**Calculated mean nearest-neighbour distance and density of states near the Fermi level for crystals that contain palladium**

For 13 crystals that contain palladium I computed the mean nearest-neighbour distance and density of states near the Fermi level with vdW-DF-C09 in SIESTA 5.4.2, and the results are collected in the table below. The mean atomic mass does not depend on the calculations at all, as it is fixed by the formula.

```
crystal              mean nearest-neighbour distance (Å)  DOS within 0.2 eV of the Fermi level (states/eV per atom)  mean atomic mass (u)
BaPd2Bi2 (P4/mmm)                                  2.963                                                      0.546                   154
PdPt (P4/mmm)                                      2.752                                                      1.794                   151
NiPdBi2 (P-3m1)                                    2.732                                                      0.607                   146
PdTe (NiAs type)                                   2.805                                                      0.495                   117
In2NiPdSn4 (P-3m1)                                 2.710                                                      0.417                   109
NiAg2PdSn4 (P-3m1)                                 2.681                                                      0.410                   107
BaPd2As2 (P4/mmm)                                  2.743                                                      0.422                   100
NiPd3Pt2Si3 (Pm)                                   2.402                                                      0.211                    95
CaPd2 (cubic Laves)                                2.838                                                      0.535                    84
TiPd (CsCl type)                                   2.715                                                      1.503                    77
PdSi (P2_13)                                       2.586                                                      0.299                    67
PdSi2 (fluorite)                                   2.516                                                      0.307                    54
Pd2BC2 (I4/mmm)                                    1.732                                                      0.414                    50
```

On the whole, a larger mean nearest-neighbour distance goes along with a higher density of states near the Fermi level in this set. The trend breaks for PdTe relative to TiPd, where a larger mean nearest-neighbour distance (2.805 Å rather than 2.715 Å) comes with a density of states near the Fermi level that is lower, namely 0.495 states/eV per atom rather than 1.503 states/eV per atom.